Films with (100) faces that contain oxygen: net spin moment per atom and ionisation energy

Below are 14 films with (100) faces that contain oxygen. For each one, the table gives net spin moment per atom and ionisation energy. The values come from PBEsol calculations in VASP.

\begin{tabular}{lrrrr}
\hline
crystal & crystal structure & film & net moment per atom (μB) & ionisation energy (eV) \\
\hline
Sr2FeClO3(100) & P4/nmm & 3.9 Å & 0.714 & 4.505 \\
ErTaO4(100) & I-4m2 & 4.0 Å & 0.500 & 6.199 \\
Li2VAlO4(100) & Pmmn & 10.1 Å & 0.250 & 2.503 \\
V2CuO6(100) & P-1 & 6.9 Å & 0.111 & 6.741 \\
CaMnO3(100) & Pnma & 10.6 Å & 0.600 & 5.476 \\
LiNiO2(100) & C2/m & 9.5 Å & 0.257 & 6.343 \\
LiMnPO4(100) & I-4 & 7.2 Å & 0.714 & 5.657 \\
MnSeO3(100) & Pnma & 9.0 Å & 1.000 & 5.196 \\
NbVO4(100) & Imm2 & 3.9 Å & 0.333 & 4.012 \\
HfVO4(100) & P2\_1 & 4.8 Å & 0.167 & 5.148 \\
TaCrO4(100) & Pmn2\_1 & 9.1 Å & 0.500 & 5.034 \\
YCrO3(100) & Pnma & 11.0 Å & 0.600 & 3.932 \\
LiCoPO4(100) & I-4 & 4.8 Å & 0.429 & 5.411 \\
LuCrO3(100) & Pnma & 5.5 Å & 0.600 & 4.020 \\
\hline
\end{tabular}

The largest net spin moment per atom in the table belongs to MnSeO3(100). The smallest belongs to V2CuO6(100). Is net spin moment per atom related to ionisation energy in this table? Not in any clear way.